Elastic constant C44 and minimum optical phonon frequency of crystals of space group P3m1

The values in the following table, the elastic constant C44 and minimum optical phonon frequency of 11 crystals of space group P3m1, were obtained from PET-MAD-S 1.6 calculations in UPET.

```
crystal      C44 (GPa)  min. optical phonon at Γ (cm⁻¹)
MgHg2Te2Se        6.90                            10.84
CdHgTeS          10.45                            27.24
Mg2Zn3HgTe6      13.93                            19.14
Mg2Cd2HgSe5      14.58                            14.83
K2Ge2SbP         18.01                            43.39
BaSrHgAs2        22.66                            52.79
AlGa2As3         35.30                            59.32
Al3CuIrMo3       58.56                            91.51
Hf2WCN2         142.09                            95.20
HfTiVN3         178.26                           123.10
Nb2V2CN3        199.36                           114.31
```

At 123.10 cm⁻¹, the minimum optical phonon frequency of HfTiVN3 is the highest in the table. At the other end stands MgHg2Te2Se, whose minimum optical phonon frequency of 10.84 cm⁻¹ is the lowest. Crystals with a higher minimum optical phonon frequency tend to have a higher elastic constant C44 as well. CdHgTeS and Mg2Cd2HgSe5 provide a counterexample. The minimum optical phonon frequency of CdHgTeS is higher (27.24 cm⁻¹ against 14.83 cm⁻¹), but the elastic constant C44 of CdHgTeS is lower (10.45 GPa against 14.58 GPa). Among the crystals, 3 contain nitrogen. Their minimum optical phonon frequency averages 110.87 cm⁻¹, while that of the others averages 39.88 cm⁻¹.